Below we give the density and mean nearest-neighbour distance for 8 crystals that contain germanium, as calculated with RPBE in the unnamed plane-wave code. The mean atomic mass column reflects the composition only and is not a result of the calculations.

```
crystal             density (g/cm³)  mean atomic mass (u)  mean nearest-neighbour distance (Å)
Ir4SiGe (P-6m2)               16.59                   145                                 2.54
Ta3Co3SiGe2 (P-6)             11.59                    99                                 2.46
Ni2Pt2Si3Ge (Pm)               9.48                    83                                 2.39
ZrTiGe (Cmcm)                  6.19                    71                                 2.71
Co4SiGe (P-6m2)                8.19                    56                                 2.34
Ti3Co3SiGe2 (P-6)              6.59                    55                                 2.44
SiGe (zinc blende)             3.73                    50                                 2.44
SiGeO4 (Cmmm)                  5.03                    27                                 1.84
```

The table spans density values between 3.73 g/cm³, for SiGe, and 16.59 g/cm³, for Ir4SiGe. A higher mean atomic mass mostly goes with a higher density in this set. The trend does not hold for ZrTiGe and Co4SiGe. Although the mean atomic mass of ZrTiGe is higher (71 u against 56 u), its density is lower (6.19 g/cm³ against 8.19 g/cm³). The volume per atom of ZrTiGe is 18.9 Å³, compared with 11.4 Å³ for Co4SiGe. This larger volume outweighs the heavier atoms of ZrTiGe and makes it less dense than Co4SiGe, as density equals mean atomic mass over volume per atom.